# Crystals of space group Cm and their computed volume per atom, lattice parameter b and formation energy

This table covers 9 crystals of space group Cm. The columns give volume per atom, lattice parameter b and formation energy, calculated with PW91 using VASP.

| crystal | volume per atom (Å³) | b (Å) | formation energy (eV/atom) |
|---|---|---|---|
| Hf2Ti2ZnAu | 18.47 | 3.156 | −0.279 |
| Al2AsP | 22.12 | 3.971 | −0.597 |
| SiGe | 22.13 | 3.973 | 0.025 |
| Si5GeSn2 | 24.30 | 4.082 | 0.160 |
| Si3Ge3Sn2 | 25.31 | 4.149 | 0.080 |
| Si3GeSn2 | 25.91 | 4.181 | 0.114 |
| Si3Ge3Pb2 | 26.68 | 4.194 | 0.220 |
| SiSn | 27.93 | 4.285 | 0.152 |
| In2AsP | 27.97 | 4.292 | −0.244 |

- The order by the lattice parameter b and the order by the volume per atom are identical, without exception.
- For the 6 crystals that contain silicon, the mean lattice parameter b is 4.144 Å. For the rest it is 3.806 Å.
- For the lattice parameter b, Hf2Ti2ZnAu marks the low end of the table and In2AsP the high end.